The table lists the work function, mean nearest-neighbour distance, surface energy and band gap of 11 films with (11-20) faces, calculated with r2SCAN in the unnamed code.

```
crystal         crystal structure   film  work function (eV)  mean nearest-neighbour distance (Å)  surface energy (J/m²)  band gap (eV)
AlInSbN(11-20)               P3m1  9.7 Å                4.57                                 2.11                    0.2            0.0
ZnNiSe2(11-20)               R-3m  3.6 Å                5.05                                 2.31                    0.5            0.0
GaInP2(11-20)                R-3m  7.5 Å                4.92                                 2.42                    0.5            0.0
RuO3(11-20)                P6_322  9.4 Å                6.79                                 1.81                    0.7            0.0
NbSi2(11-20)               P6_422  8.7 Å                4.15                                 2.55                    2.1            0.0
Ti2CS(11-20)             P6_3/mmc  4.7 Å                3.92                                 2.16                    2.3            0.0
Ti2GaC(11-20)            P6_3/mmc  6.1 Å                3.14                                 2.18                    2.5            0.0
ZrNbN2(11-20)               P-6m2  9.2 Å                3.88                                 2.14                    2.5            0.0
YTaC2(11-20)                 R-3m  8.1 Å                3.36                                 2.21                    2.6            0.0
Nb4C3(11-20)                 R-3m  7.8 Å                3.56                                 2.10                    3.3            0.0
HfTiCN(11-20)                 R3m  4.7 Å                3.39                                 2.08                    3.5            0.0
```

With some exceptions, the crystals with a higher surface energy are those with a smaller work function. One deviation concerns RuO3(11-20) and AlInSbN(11-20): with 0.7 J/m² against 0.2 J/m², RuO3(11-20) has the higher surface energy, yet its work function, 6.79 eV, is larger than the 4.57 eV of AlInSbN(11-20). The same deviation occurs for Nb4C3(11-20) relative to Ti2GaC(11-20). The higher surface energy belongs to Nb4C3(11-20) (3.3 J/m² vs. 2.5 J/m²), but its work function is larger (3.56 eV vs. 3.14 eV). The highest surface energy in the table is found for HfTiCN(11-20), with 3.5 J/m². The lowest surface energy is that of AlInSbN(11-20), with 0.2 J/m². The mean surface energy is 2.8 J/m² over the 5 entries that contain carbon and 1.1 J/m² over all other entries.